## The band gaps of crystals that contain thallium from calculation

I ran LDA calculations in FLEUR for 6 crystals that contain thallium, and the table gives their band gaps. The crystal structures used here had been relaxed beforehand with r2SCAN+rVV10. Unlike the other columns, the mean atomic mass follows from the formula alone and needs no calculation.

| crystal | structure | band gap (eV) | mean atomic mass (u) |
|---|---|---|---|
| TlI | zinc blende | 2.4 | 165.6 |
| TlF | rock salt | 1.8 | 111.7 |
| TlI | Cmcm | 1.9 | 165.6 |
| TlI | rock salt | 1.8 | 165.6 |
| TlI | CsCl type | 1.5 | 165.6 |
| TlCl | Cmcm | 2.1 | 119.9 |

Of the crystals in the table, TlI (zinc blende) has the largest band gap, at 2.4 eV, and TlI (CsCl type) has the smallest band gap, at 1.5 eV. There is no clear trend linking the band gap to the mean atomic mass in these results.